## Band gap on the k-point mesh and maximum atomic spin moment of crystals that contain calcium: calculated values

Calculations with PBE+U in VASP 6.6.1 gave the band gap on the k-point mesh and maximum atomic spin moment shown below for 18 crystals that contain calcium. Gaps under 0.1 eV are given as zero.

<table>
<tr><th>crystal</th><th>structure</th><th>gap on the k-point mesh (eV)</th><th>max. spin moment of an atom (μB)</th></tr>
<tr><td>Ca4MnRuO8</td><td>P4/mmm</td><td>0.00</td><td>3.3</td></tr>
<tr><td>Ca2InNiO5</td><td>Ima2</td><td>0.00</td><td>1.5</td></tr>
<tr><td>Ca2Mn2CuO5</td><td>Cmmm</td><td>0.00</td><td>4.4</td></tr>
<tr><td>Ca5VNi2O10</td><td>I4/mmm</td><td>0.00</td><td>1.2</td></tr>
<tr><td>Ca3InNiO6</td><td>R-3c</td><td>0.00</td><td>1.4</td></tr>
<tr><td>CaFe3Ru4O12</td><td>Im-3</td><td>0.00</td><td>3.6</td></tr>
<tr><td>Ca2VMnO5</td><td>Ima2</td><td>0.00</td><td>4.1</td></tr>
<tr><td>CaV4Mn3O12</td><td>Cm</td><td>0.29</td><td>4.5</td></tr>
<tr><td>CaV4Cr3O12</td><td>P-1</td><td>0.32</td><td>3.7</td></tr>
<tr><td>Ca2MnP2O9</td><td>C2/c</td><td>0.49</td><td>3.1</td></tr>
<tr><td>Sr2CaV2O6</td><td>Imm2</td><td>0.57</td><td>1.9</td></tr>
<tr><td>Sr2Ca2Cr3O10</td><td>I4/mmm</td><td>0.62</td><td>2.0</td></tr>
<tr><td>CaMgV2O6</td><td>Cmcm</td><td>0.71</td><td>1.0</td></tr>
<tr><td>CaAl3NiO7</td><td>Cmme</td><td>1.34</td><td>2.1</td></tr>
<tr><td>CaV4O7</td><td>C2/c</td><td>1.40</td><td>1.9</td></tr>
<tr><td>CaV2P4O14</td><td>P-1</td><td>2.09</td><td>1.9</td></tr>
<tr><td>SrCa2Fe6O12</td><td>P-6</td><td>2.10</td><td>4.3</td></tr>
<tr><td>Ca3CrInO6</td><td>R-3c</td><td>2.54</td><td>2.9</td></tr>
</table>

For these crystals, the band gap on the k-point mesh is not a useful indicator of the maximum atomic spin moment. The 5 crystals that contain manganese have a mean band gap on the k-point mesh of 0.16 eV. The others average 0.90 eV.